Elastic constant C11, elastic constant C44 and longitudinal speed of sound across crystals of two elements

Below you'll find 11 crystals of two elements with their elastic constant C11, elastic constant C44 and longitudinal speed of sound. These are calculated values. The method was PBE+D3(BJ), run in Quantum ESPRESSO.

\begin{tabular}{lrrrr}
\hline
crystal & structure & C11 (GPa) & C44 (GPa) & longitudinal speed of sound (km/s) \\
\hline
BaCl2 & fluorite & 54.27 & 10.0 & 3.7 \\
BaCl2 & P-62m & 57.45 & 17.3 & 3.8 \\
InAs & zinc blende & 75.83 & 34.5 & 4.0 \\
P2Se3 & R-3m & 140.86 & 25.1 & 4.3 \\
InP & zinc blende & 91.84 & 42.4 & 4.8 \\
CaCl2 & fluorite & 94.68 & 6.5 & 5.0 \\
LaS & rock salt & 220.46 & 22.4 & 5.0 \\
InN & zinc blende & 165.06 & 78.5 & 5.4 \\
InN & wurtzite & 205.85 & 46.3 & 5.4 \\
ZnO & zinc blende & 161.88 & 61.5 & 5.8 \\
ZnO & wurtzite & 191.76 & 34.3 & 5.8 \\
\hline
\end{tabular}

Crystals with a higher elastic constant C11 mostly have a higher longitudinal speed of sound as well. It is a tendency, not a strict rule. LaS and ZnO (zinc blende) go against this. LaS has the higher elastic constant C11, 220.46 GPa against 161.88 GPa. Yet its longitudinal speed of sound is lower, 5.0 km/s against 5.8 km/s. LaS has the highest elastic constant C11 in the table, at 220.46 GPa. BaCl2 (fluorite) has the lowest, at 54.27 GPa. Averaged over the 3 crystals that contain chlorine, the elastic constant C11 is 68.80 GPa. For the rest it is 156.69 GPa. In the series InN (zinc blende) 165.06 GPa, InP 91.84 GPa, InAs 75.83 GPa, one element moves down its group. Each step lowers the elastic constant C11.